## Crystals of space group C2/m: formation energy and mean nearest-neighbour distance

For 6 crystals of space group C2/m the table gives formation energy and mean nearest-neighbour distance. The numbers were calculated with PBE, run in GPAW 26.7.0.

| crystal | formation energy (eV/atom) | mean nearest-neighbour distance (Å) |
|---|---|---|
| NiCu5 | 0.01 | 2.54 |
| CoPt | −0.05 | 2.60 |
| Pb2SeS | −0.55 | 3.03 |
| Ta4NbVC4 | −0.61 | 2.16 |
| Hf2Ta3C5 | −0.81 | 2.25 |
| Ti2VWO8 | −2.55 | 1.96 |

Crystals with a higher formation energy tend to have a larger mean nearest-neighbour distance as well, though not in every case. Compare NiCu5 and Pb2SeS. The formation energy of NiCu5 is higher (0.01 eV/atom against −0.55 eV/atom), but its mean nearest-neighbour distance is smaller (2.54 Å against 3.03 Å). NiCu5 has the highest formation energy in the table, 0.01 eV/atom, while Ti2VWO8 has the lowest, −2.55 eV/atom.